The data set contains 9 crystals that contain selenium. For each, the Young's modulus and band gap were calculated with PBEsol+D3, using GPAW.

```
crystal,structure,Young's modulus (GPa),band gap (eV)
BeSe,wurtzite,131,3.021
BeSe,zinc blende,132,2.428
Mg3ZnSe4,P-43m,46,2.200
Ba4SeS3,Pm-3m,64,1.871
Zn3Te2Se,I-4m2,66,1.149
Cd3Te2Se,I-4m2,38,0.579
BeSe,NiAs type,90,0.444
BeSe,rock salt,184,0.000
GeSeS,P3m1,56,0.000
```

In this table, the Young's modulus and the band gap show no clear relation. Averaged over the 4 crystals that contain beryllium, the Young's modulus is 134 GPa, while the remaining crystals average 54 GPa. Values of the Young's modulus lie between 38 GPa, for Cd3Te2Se, and 184 GPa, for BeSe (rock salt).